# Results for films that contain aluminium: electron affinity, minimum direct gap and ionisation energy

For 9 films that contain aluminium, the electron affinity, minimum direct gap and ionisation energy were calculated with PBEsol, using SIESTA 5.4.2, and are collected in the table. Structural relaxation had been carried out separately, with PBE, prior to these calculations.

```
crystal            crystal structure                    film  electron affinity (eV)  minimum direct gap (eV)  ionisation energy (eV)
Al2O3(110)                      C2/m                  11.4 Å                   3.419                      3.2                    6.58
Al5P3N2(11-20)                   R3m                   3.6 Å                   3.535                      2.0                    5.50
Al2Ga2SiO8(001)                 C2/m                  15.0 Å                   5.127                      1.6                    6.68
Al5AsP3N(100)                      –   8 Å, N at the surface                   3.836                      1.4                    5.05
AlInCdO4(11-20)                  R3m                   6.7 Å                   4.808                      1.3                    6.01
AlGa2Sb3(11-20)                 P3m1                   8.8 Å                   3.816                      1.1                    4.58
Al4Ga2Sb3As3(100)                  –  8 Å, Sb at the surface                   3.962                      1.0                    4.55
Al3InSb2P2(010)                   Cm                  10.6 Å                   4.236                      0.9                    5.03
AlIn2As2N(100)                  Imm2                   3.8 Å                   4.181                      0.7                    4.92
```

Where the ionisation energy is higher, the minimum direct gap is usually larger too. One exception is given by Al3InSb2P2(010) and AlGa2Sb3(11-20), with values of ionisation energy of 5.03 eV and 4.58 eV and values of minimum direct gap of 0.9 eV and 1.1 eV. Here the crystal with the higher ionisation energy, Al3InSb2P2(010), has the smaller minimum direct gap. Against the tendency as well, a minimum direct gap of 0.7 eV is computed for AlIn2As2N(100), which is smaller than the 1.0 eV of Al4Ga2Sb3As3(100), although the ionisation energy of AlIn2As2N(100) (4.92 eV) is higher than that of Al4Ga2Sb3As3(100) (4.55 eV). The minimum direct gap ranges from 0.7 eV for AlIn2As2N(100) to 3.2 eV for Al2O3(110). Among the listed crystals, 3 contain oxygen. Their mean minimum direct gap is 2.0 eV, compared with 1.2 eV for the rest.